The table lists the band gap and effective electron mass of 17 crystals that contain sulfur. We calculate all values with PBEsol in GPAW 26.7.0.

| crystal | band gap (eV) | electron mass (mₑ) |
|---|---|---|
| AlGaTeS2 (Cc) | 1.912 | 0.36 |
| Ba2TaBiS6 (Fm-3m) | 0.936 | 0.59 |
| ZnCdHg2S4 (Amm2) | 0.313 | 0.05 |
| CdCS3 (R-3c) | 0.602 | 0.49 |
| Zn4Be2TeSe3S2 (Cm) | 1.372 | 0.17 |
| LiCrSeS (Cm) | 0.792 | 0.64 |
| BaTiSO2 (P4/mmm) | 0.504 | 0.34 |
| Ca8Bi4SO (Cmmm) | 0.806 | 0.24 |
| K2CdSiS4 (I-42m) | 1.496 | 0.29 |
| LaLuNb2S8 (I-4) | 0.857 | 1.15 |
| Li3VS4 (P-43m) | 1.873 | 2.17 |
| NaCuH2S2 (C2) | 2.409 | 0.60 |
| AlGaTeS2 (Imm2) | 1.891 | 0.34 |
| Li6HS2I (C2) | 2.941 | 0.45 |
| CaZnSeS (P3m1) | 1.756 | 0.19 |
| BaSeS3 (P2_1/m) | 0.800 | 0.41 |
| Mg3ZnSeS3 (Pmm2) | 2.523 | 0.22 |

The table spans effective electron mass values between 0.05 mₑ, for ZnCdHg2S4, and 2.17 mₑ, for Li3VS4. The band gap and the effective electron mass show no clear relation in this table. Li3VS4 and AlGaTeS2 (Imm2) show that a similar band gap (1.873 eV, 1.891 eV) does not imply a similar effective electron mass (2.17 mₑ, 0.34 mₑ). Averaged over the 3 crystals that contain lithium, the effective electron mass is 1.09 mₑ. The other crystals give a mean of 0.39 mₑ.

These calculations do not show whether all of these crystals can be made, and some of them exist only on paper.